With PBE in VASP, the c-axis Drude plasma energy, Fermi velocity and c-axis product of resistivity and mean free path were calculated for 12 crystals of two elements, and the table collects the results.

```
crystal,structure,c-axis Drude plasma energy (eV),mean Fermi velocity (×10⁵ m/s),c-axis product of resistivity and mean free path (×10⁻¹⁶ Ω m²)
VP,NiAs type,3.5,2.3,12.81
VPd3,I4/mmm,3.5,2.9,16.81
CuRh,NiAs type,3.9,2.8,7.30
Ti2N,R-3m,4.7,2.9,7.05
NbAl,I4_1/amd,5.3,4.3,8.54
CoIr,NiAs type,5.8,3.1,4.91
RhRu,P-3m1,6.2,4.3,6.62
AuSn,NiAs type,6.7,11.3,12.66
TiN,rock salt,7.6,7.0,6.03
HgBi2,P6/mmm,8.1,9.5,8.93
In2Ag,R-3m,8.5,10.8,9.92
MoB2,P6/mmm,8.7,6.4,4.70
```

Crystals with a higher Fermi velocity tend to have a higher c-axis Drude plasma energy as well. A counterexample is AuSn, whose Fermi velocity of 11.3 ×10⁵ m/s is higher than the 6.4 ×10⁵ m/s of MoB2, while its c-axis Drude plasma energy, 6.7 eV, is lower than the 8.7 eV found for MoB2. No crystal in the table exceeds the Fermi velocity of AuSn (11.3 ×10⁵ m/s), and none falls below that of VP (2.3 ×10⁵ m/s).